Crystals of three elements: density and mean nearest-neighbour distance

What follows is a table of density and mean nearest-neighbour distance for 16 crystals of three elements, computed with MACE-MPA-0 in MACE 0.3.16. Unlike the other columns, the mean atomic mass is simply worked out from the formula and is not a computed result.

| crystal | structure | mean atomic mass (u) | density (g/cm³) | mean nearest-neighbour distance (Å) |
|---|---|---|---|---|
| LaInPt4 | F-43m | 172 | 14.77 | 2.89 |
| HfTaC2 | Cm | 96 | 13.52 | 2.25 |
| TiPtSn | half-Heusler | 121 | 9.94 | 2.70 |
| Lu2SO2 | P-3m1 | 83 | 8.99 | 2.33 |
| BaHf3O6 | P4/mmm | 77 | 8.93 | 2.23 |
| SmLuIn2 | Heusler | 139 | 8.58 | 3.27 |
| NbAl2Ru3 | Cmmm | 75 | 8.55 | 2.64 |
| Fe6CoPd | Amm2 | 63 | 8.40 | 2.49 |
| ZrNiGe2 | Pmn2_1 | 74 | 7.49 | 2.49 |
| HfTi4N5 | I4/m | 44 | 7.26 | 2.12 |
| LaCoO3 | cubic perovskite | 49 | 6.98 | 2.10 |
| SrTiO3 | P4/mbm | 37 | 4.97 | 2.12 |
| LiGaO2 | R3m | 27 | 4.00 | 1.86 |
| BSbO4 | P6_422 | 33 | 3.66 | 1.55 |
| Zn2BeS3 | P3m1 | 39 | 3.57 | 2.23 |
| NaLiS2 | P-6m2 | 24 | 1.97 | 2.46 |

As a rough guide, the crystals whose mean atomic mass is higher are mostly also the ones whose density is higher. An example that does not fit is SmLuIn2, whose mean atomic mass of 139 u is higher than the 96 u of HfTaC2, while its density, at 8.58 g/cm³, is lower than the 13.52 g/cm³ of HfTaC2. SmLuIn2 has the heavier atoms, yet it is the less dense of the two. That is because its volume per atom is larger: 26.8 Å³ for SmLuIn2 compared with 11.8 Å³ for HfTaC2. Since density is mean atomic mass divided by volume per atom, this is enough to account for it. The 3 crystals that contain sulfur have a mean density of 4.84 g/cm³, the others one of 8.23 g/cm³. LaInPt4 has the highest density in the table, at 14.77 g/cm³. The lowest density belongs to NaLiS2, at 1.97 g/cm³.